This table holds formation energy, band gap and effective electron mass for 9 crystals that contain strontium, all calculated in SIESTA 5.4.2 at the WC level.

| crystal | structure | formation energy (eV/atom) | band gap (eV) | electron mass (mₑ) |
|---|---|---|---|---|
| Sr2Pt3O8 | R-3m | -1.504 | 0.46 | 2.064 |
| SrBiSbO6 | P312 | -1.659 | 1.31 | 0.403 |
| Ba2SrCaO8 | Immm | -2.130 | 2.56 | 0.637 |
| Sr2CaSe3 | P-3m1 | -2.205 | 2.21 | 0.362 |
| SrO | rock salt | -2.980 | 3.17 | 0.486 |
| BaSrTi2O6 | P4mm | -3.371 | 1.78 | 0.557 |
| SrCaZr2O6 | Cmmm | -3.538 | 3.17 | 0.517 |
| BaSr2Zr3O9 | Cmmm | -3.562 | 3.15 | 0.479 |
| SrHfO2F2 | R3m | -3.726 | 4.61 | 1.753 |

Of all entries, Sr2Pt3O8 shows the highest formation energy (-1.504 eV/atom) and SrHfO2F2 the lowest (-3.726 eV/atom). As a rule, the band gap is smaller in crystals whose formation energy is higher. The tendency does not hold for Ba2SrCaO8 and BaSrTi2O6. Despite a higher formation energy (-2.130 eV/atom against -3.371 eV/atom), Ba2SrCaO8 has a larger band gap, 2.56 eV against 1.78 eV. WC tends to give band gaps below the measured values.